Calculated formation energy and volume per atom of crystals of three elements

Here we collect the formation energy and volume per atom of 7 crystals of three elements. The values come from calculations with PBEsol, run in VASP. Unlike the other columns, the mean atomic mass is not computed. It is fixed by the formula.

| crystal | structure | formation energy (eV/atom) | volume per atom (Å³) | mean atomic mass (u) |
|---|---|---|---|---|
| TiTa2C3 | Cmcm | -0.7997 | 10.7 | 74.3 |
| BaMnO3 | R-3m | -2.3602 | 12.8 | 48.1 |
| CoHS2 | Cmcm | -0.3347 | 13.4 | 31.0 |
| LiRh2Sn | Heusler | -0.5552 | 14.3 | 82.9 |
| VSb3N5 | Cm | 0.2051 | 15.2 | 54.0 |
| ZnPb2N2 | I4/mmm | 0.5042 | 17.9 | 101.6 |
| AgAsSe2 | R-3m | -0.0911 | 20.6 | 85.2 |

- AgAsSe2 has the largest volume per atom in the table, 20.6 Å³. TiTa2C3 has the smallest, 10.7 Å³.
- In most cases, a larger volume per atom comes with a higher formation energy.
- An exception is BaMnO3. Its volume per atom of 12.8 Å³ is larger than the 10.7 Å³ of TiTa2C3. Its formation energy of -2.3602 eV/atom is lower than the -0.7997 eV/atom of TiTa2C3.